## Data on crystals that contain tin: transverse speed of sound, elastic constant C13 and elastic constant C44

Listed here are 11 crystals that contain tin together with their transverse speed of sound, elastic constant C13 and elastic constant C44, which were computed with SevenNet-l3i5 using SevenNet 0.13.0. Unlike the other columns, the mean atomic mass is derived from the formula rather than calculated.

\begin{tabular}{lrrrrr}
\hline
crystal & structure & mean atomic mass (u) & transverse speed of sound (km/s) & C13 (GPa) & C44 (GPa) \\
\hline
Si7Sn9 & P3m1 & 79.06 & 2.0 & 36 & 15.09 \\
Ti2SnPbO6 & R-3 & 51.76 & 2.4 & 37 & 18.91 \\
Si2Ge3Sn & P3m1 & 65.46 & 2.5 & 44 & 25.94 \\
SiGe2Sn3 & P3m1 & 88.25 & 1.8 & 44 & 14.82 \\
Ti2SnPb3O9 & P-3m1 & 65.34 & 3.0 & 65 & 71.23 \\
AuPdSnSb & P3m1 & 135.97 & 1.2 & 71 & 15.72 \\
Si6SnC & P-42m & 37.40 & 3.3 & 75 & 47.54 \\
Cd2GeSnO6 & R3 & 51.22 & 3.1 & 96 & 68.03 \\
Mg2GeSnO6 & R3 & 33.59 & 4.2 & 99 & 89.32 \\
GeSnO4 & P-42\_1m & 42.56 & 4.0 & 140 & 100.32 \\
Ce2SnO6 & P-3m1 & 54.99 & 2.9 & 154 & 95.70 \\
\hline
\end{tabular}

The elastic constant C13 ranges from 36 GPa for Si7Sn9 up to 154 GPa for Ce2SnO6. In general, a higher elastic constant C44 goes along with a higher elastic constant C13 in this set.

The tendency does not hold for every pair. Si2Ge3Sn has the higher elastic constant C44 (25.94 GPa against 15.72 GPa for AuPdSnSb), yet its elastic constant C13 of 44 GPa is lower than that of AuPdSnSb, at 71 GPa. Ti2SnPb3O9 and Si6SnC likewise depart from the tendency, since Ti2SnPb3O9 has the higher elastic constant C44 (71.23 GPa versus 47.54 GPa) while its elastic constant C13 of 65 GPa is lower than the 75 GPa found for Si6SnC. Among the 4 crystals that contain silicon, the elastic constant C13 averages 50 GPa, whereas the others give a mean of 95 GPa.